Below, 6 crystals of space group I4/mmm are listed together with their Fermi velocity, elastic constant C13 and minimum optical phonon frequency. All values were computed in the unnamed code with r2SCAN.

```
crystal,mean Fermi velocity (×10⁵ m/s),C13 (GPa),min. optical phonon at Γ (cm⁻¹)
TaMo2,8.1,158,167.12
TiW2,4.3,162,145.51
NiCu2Pt,3.6,178,142.25
PtRhIr2,4.5,242,129.98
Ta2CuIr,4.6,195,105.92
Cu2PtRh,2.5,198,101.56
```

Elastic constant C13 and minimum optical phonon frequency are negatively correlated in this set: crystals whose elastic constant C13 is higher mostly have a lower minimum optical phonon frequency. The trend does not hold for PtRhIr2 and Ta2CuIr. Although the elastic constant C13 of PtRhIr2, 242 GPa, is higher than that of Ta2CuIr, 195 GPa, the minimum optical phonon frequency of PtRhIr2 (129.98 cm⁻¹) is higher than that of Ta2CuIr (105.92 cm⁻¹). The elastic constant C13 ranges from 158 GPa for TaMo2 to 242 GPa for PtRhIr2.